**Crystals of space group P4/mmm: volume per atom and density**

This table covers volume per atom and density for 14 crystals of space group P4/mmm. The numbers come from calculations. They were run in the unnamed plane-wave code with PBE. One column is not computed: the mean atomic mass. It is taken from the formula.

```
crystal    volume per atom (Å³)  density (g/cm³)  mean atomic mass (u)
PtSn2Te3                   32.2            7.014                135.88
WSe2                       23.3            8.131                113.93
Nb2Te                      21.7            7.983                104.47
La3LuO2                    36.2            4.764                103.95
ZnCd2Te2S                  29.2            5.474                 96.24
TiIn2                      22.1            6.947                 92.50
Rb4P                       60.4            2.051                 74.57
NiCu5                      11.7            8.881                 62.74
Zn4S                       19.6            4.972                 58.72
Be2Pd                      13.0            5.282                 41.48
Ca3H2C                     16.7            2.220                 22.38
MoH6                        6.4            3.780                 14.57
B2C                         7.0            2.667                 11.21
Li                         20.2            0.572                  6.94
```

Rb4P has the largest volume per atom in the table, at 60.4 Å³. MoH6 has the smallest, at 6.4 Å³. The volume per atom and the mean atomic mass tend to rise together. A larger volume per atom usually comes with a higher mean atomic mass. Some crystals may not follow. Rb4P and WSe2 break this trend. Rb4P has the larger volume per atom of the two, 60.4 Å³ against 23.3 Å³. Yet its mean atomic mass is lower: 74.57 u against 113.93 u. Li and NiCu5 break the tendency too. Li has the larger volume per atom, with 20.2 Å³ against 11.7 Å³. Yet its mean atomic mass is lower. It is 6.94 u, against 62.74 u for NiCu5.